# Crystals of four elements: formation energy and volume per atom

For 16 crystals of four elements, formation energy and volume per atom were calculated with PBEsol using VASP. The results are given below. Mean atomic masses are derived from the formulas, not from the calculations.

| crystal | structure | mean atomic mass (u) | formation energy (eV/atom) | volume per atom (Å³) |
|---|---|---|---|---|
| Sr2TaAlO6 | Fm-3m | 47.9 | -3.202 | 11.764 |
| KNaTa2O6 | P4/mmm | 52.0 | -2.736 | 12.512 |
| Na2AlCoO4 | C2/m | 24.5 | -2.008 | 9.371 |
| Sr2FeSO6 | Fm-3m | 35.9 | -1.890 | 10.817 |
| Ir2WMoO8 | P-1 | 66.0 | -1.417 | 11.027 |
| LiGeNO | Pca2_1 | 27.4 | -1.290 | 10.897 |
| MoPbSO2 | P4/mmm | 73.4 | -1.185 | 15.322 |
| Cs4Sn3PbI12 | Im-3m | 130.9 | -1.118 | 47.336 |
| TaWCN | P31m | 97.7 | -0.700 | 10.537 |
| Ta6AlSiC4 | P-6m2 | 99.1 | -0.618 | 12.869 |
| La4MnFe3Si4 | P-4m2 | 74.2 | -0.600 | 19.273 |
| CoNi3Si3Ge | Imm2 | 49.0 | -0.486 | 11.580 |
| GaCo2NiN | P4/mmm | 52.1 | -0.246 | 10.190 |
| NiAgAu4Sn6 | P3m1 | 138.9 | -0.193 | 21.398 |
| Mn2GaNi4Pb | R-3m | 77.7 | -0.070 | 12.881 |
| In2Ag5Au2Pd | Pm | 126.9 | -0.032 | 17.537 |

The data show a tendency for volume per atom to increase with mean atomic mass: entries with a higher mean atomic mass mostly have a larger volume per atom. Compared with KNaTa2O6, TaWCN has a higher mean atomic mass (97.7 u against 52.0 u) but a smaller volume per atom (10.537 Å³ against 12.512 Å³), contrary to the tendency. The volume per atom ranges from 9.371 Å³ for Na2AlCoO4 to 47.336 Å³ for Cs4Sn3PbI12. The 3 crystals that contain lead have a mean volume per atom of 25.180 Å³. For the others the mean is 13.059 Å³.